This table contains calculated values of the density of states near the Fermi level, volume per atom and formation energy for 15 crystals that contain platinum. The calculations were made with PBEsol in VASP 6.6.1.

| crystal | structure | DOS within 0.2 eV of the Fermi level (states/eV per atom) | volume per atom (Å³) | formation energy (eV/atom) |
|---|---|---|---|---|
| Fe4Co2NiPt | Amm2 | 0.9 | 11.6 | -0.01 |
| Ni3Pt | R-3m | 1.6 | 11.9 | 0.04 |
| Fe2Ni4PdPt | Amm2 | 0.8 | 11.9 | -0.09 |
| Co2Ni2PdPt | P3m1 | 1.2 | 12.2 | 0.05 |
| CoCu2Pt | Pmmm | 1.1 | 12.2 | 0.06 |
| CoNi2PtSi4 | Pm | 0.3 | 12.5 | -0.65 |
| Fe2Co3Pt3 | P4mm | 0.8 | 12.5 | -0.10 |
| LiPt3B | P6/mmm | 0.3 | 14.1 | -0.48 |
| LiPdPt6 | P4/mmm | 1.0 | 14.4 | -0.21 |
| Al3Pd3PtGe | R3 | 0.2 | 14.5 | -0.84 |
| PtIr3Si3Ge | Pm | 0.3 | 14.6 | -0.67 |
| CoAu2PtSi4 | Pm | 0.4 | 14.9 | -0.31 |
| TiPdPt2Si3Ge | Pm | 0.5 | 15.4 | -0.59 |
| PtGe | Pnma | 0.2 | 16.2 | -0.51 |
| In2Pt | antifluorite | 0.4 | 21.6 | -0.48 |

A tendency is seen for the volume per atom to be smaller in crystals whose formation energy is higher. This does not hold for CoAu2PtSi4 and CoNi2PtSi4. The formation energy of CoAu2PtSi4 is higher, -0.31 eV/atom against -0.65 eV/atom, while its volume per atom is larger, 14.9 Å³ against 12.5 Å³. The largest volume per atom in the table is found for In2Pt (21.6 Å³), the smallest for Fe4Co2NiPt (11.6 Å³). Averaged over the 5 crystals that contain nickel, the volume per atom is 12.0 Å³. Over the other crystals it is 15.0 Å³.